Using VASP 6.6.1, I obtained the elastic constant C13 and elastic constant C33 of 14 crystals of space group I-4 that contain arsenic at the PBEsol level. These calculated values are listed in the table. The mean atomic mass is given for reference and comes from the chemical formula, not from any calculation.

\begin{tabular}{lrrr}
\hline
crystal & C13 (GPa) & mean atomic mass (u) & C33 (GPa) \\
\hline
NaLiAsPN4 & 85 & 24 & 129.2 \\
Al5AsP4 & 64 & 33 & 123.8 \\
GaAsS4 & 23 & 45 & 42.0 \\
InAsS4 & 18 & 53 & 30.0 \\
Ga5AsP4 & 58 & 55 & 129.6 \\
Be2SiSnAs4 & 49 & 58 & 120.3 \\
Be2GeSnAs4 & 47 & 64 & 117.3 \\
ZnCdSi2As4 & 55 & 67 & 99.7 \\
AlGa4As5 & 50 & 68 & 109.2 \\
In5AsP4 & 51 & 77 & 91.3 \\
MgHgGe2As4 & 47 & 84 & 75.1 \\
GaIn4As5 & 45 & 90 & 83.7 \\
Ga5Sb4As & 36 & 91 & 81.7 \\
MgHgSn2As4 & 43 & 95 & 70.7 \\
\hline
\end{tabular}

The elastic constant C33 ranges from 30.0 GPa for InAsS4 to 129.6 GPa for Ga5AsP4. I observe a general tendency for the elastic constant C13 to be higher in crystals whose elastic constant C33 is higher, with some exceptions.

The trend breaks down for Be2SiSnAs4 relative to ZnCdSi2As4. Its elastic constant C33 is higher, at 120.3 GPa against 99.7 GPa, but its elastic constant C13 is lower, at 49 GPa against 55 GPa. Of the crystals in the table, 4 contain phosphorus. Their elastic constant C33 averages 118.5 GPa, against 83.0 GPa for all others.